# Table of elastic constant C11 and lattice parameter a for crystals with the cubic perovskite structure

Using MACE 0.3.16 at the MACE-MPA-0 level, we calculated the elastic constant C11 and lattice parameter a of 15 crystals with the cubic perovskite structure. The results are tabulated below.

```
crystal  C11 (GPa)  a (Å)
GeSiO3         323   3.62
YGaO3          318   3.84
SrTaO3         349   4.06
RbNbO3         325   4.10
BaTaO3         297   4.13
ZrGeO3         278   4.16
HfPbO3         318   4.16
MnTlF3          95   4.33
BaPbO3         188   4.35
CsMnF3          85   4.41
BaTiS3         114   4.82
SrHfSe3        119   5.19
CsSnCl3         48   5.63
KPbCl3          44   5.70
CsSnBr3         42   5.88
```

There is a broad tendency for a higher elastic constant C11 to go with a smaller lattice parameter a. The tendency does not hold for SrTaO3 and GeSiO3. The elastic constant C11 is 349 GPa for SrTaO3 and 323 GPa for GeSiO3, while the lattice parameter a is 4.06 Å and 3.62 Å respectively, so the lattice parameter a of SrTaO3 is larger.

The elastic constant C11 ranges from 42 GPa for CsSnBr3 to 349 GPa for SrTaO3. For the 8 entries that contain oxygen, the mean elastic constant C11 comes to 300 GPa. For all other entries it is 78 GPa.